### Formation energy, density and mean nearest-neighbour distance for a set of crystals that contain ruthenium

Listed below are 8 crystals that contain ruthenium together with their formation energy, density and mean nearest-neighbour distance, as calculated in MACE at the MACE-MPA-0 level.

```
crystal,structure,formation energy (eV/atom),density (g/cm³),mean nearest-neighbour distance (Å)
KLaRu2O6,P4/mmm,-1.842,6.201,2.14
ZrRuP,P-62m,-1.118,8.042,2.55
NbAlRu2,P4/mmm,-0.569,8.945,2.68
AlNi6Ru,P4/mmm,-0.153,8.639,2.52
Ir3Ru7,P3m1,-0.022,15.220,2.66
PtRu3,Cu3Au type,0.080,14.553,2.72
NiRuBi2,P-3m1,0.127,11.890,2.74
CoAgRu2,Pmmm,0.493,10.800,2.54
```

There is a tendency, rather than a strict rule, for a higher density to accompany a larger mean nearest-neighbour distance. One case running against this is Ir3Ru7, whose density (15.220 g/cm³) exceeds that of NiRuBi2 (11.890 g/cm³) while its mean nearest-neighbour distance (2.66 Å) is smaller than that of NiRuBi2 (2.74 Å). Of the crystals listed, NiRuBi2 has the largest mean nearest-neighbour distance (2.74 Å) and KLaRu2O6 the smallest (2.14 Å).